## Calculated surface energy and mean nearest-neighbour distance for films that contain titanium

This table collects calculated surface energy and mean nearest-neighbour distance for 17 films that contain titanium. The calculations used PET-OMat-S and were carried out in UPET.

\begin{tabular}{lrrrr}
\hline
crystal & crystal structure & film & surface energy (J/m²) & mean nearest-neighbour distance (Å) \\
\hline
TiO2(100) & Pbcn & 4.5 Å & 1.0 & 1.80 \\
TiVO4(100) & Pmn2\_1 & 5.6 Å & 0.3 & 1.81 \\
TiWO5(100) & Pmn2\_1 & 3.8 Å & 0.4 & 1.82 \\
Ti3MoCN(010) & Imm2 & 4.2 Å & 1.8 & 2.02 \\
Hf2TiC3(010) & Cmmm & 13.5 Å & 1.7 & 2.22 \\
TiSiGe(110) & F222 & 6.3 Å & 1.5 & 2.47 \\
TiSi2(001) & Fddd & 4.2 Å & 1.6 & 2.47 \\
TiGaNi(10-10) & P-62m & 5.8 Å & 2.1 & 2.48 \\
TiPdSi(110) & half-Heusler & 10.3 Å & 1.9 & 2.49 \\
TiAlCu(11-20) & P3m1 & 6.9 Å & 1.4 & 2.58 \\
TiGe2(100) & Fddd & 7.6 Å & 1.5 & 2.58 \\
TiMo(100) & Cmmm & 9.5 Å & 2.3 & 2.60 \\
TiRu(110) & CsCl type & 12.9 Å & 2.5 & 2.62 \\
TiNbCu2(100) & P2/m & 9.6 Å & 2.0 & 2.64 \\
TiSi(100) & Cmmm & 5.5 Å & 1.6 & 2.65 \\
TiAlW(001) & Fmm2 & 14.0 Å & 2.1 & 2.67 \\
TiW(010) & Cmmm & 9.0 Å & 2.2 & 2.69 \\
\hline
\end{tabular}

Ranked by mean nearest-neighbour distance, the crystals largely follow the same ranking in surface energy, but the match is not exact. Compare TiAlCu(11-20) and Ti3MoCN(010): the mean nearest-neighbour distance is 2.58 Å for TiAlCu(11-20) and 2.02 Å for Ti3MoCN(010), so TiAlCu(11-20) has the larger mean nearest-neighbour distance. Its surface energy is nevertheless lower, at 1.4 J/m² against 1.8 J/m². The largest and smallest values of mean nearest-neighbour distance are found for TiW(010) (2.69 Å) and TiO2(100) (1.80 Å) respectively. The mean nearest-neighbour distance is almost equal for TiAlCu(11-20) and TiMo(100), at 2.58 Å and 2.60 Å. Their surface energy differs clearly, with 1.4 J/m² against 2.3 J/m².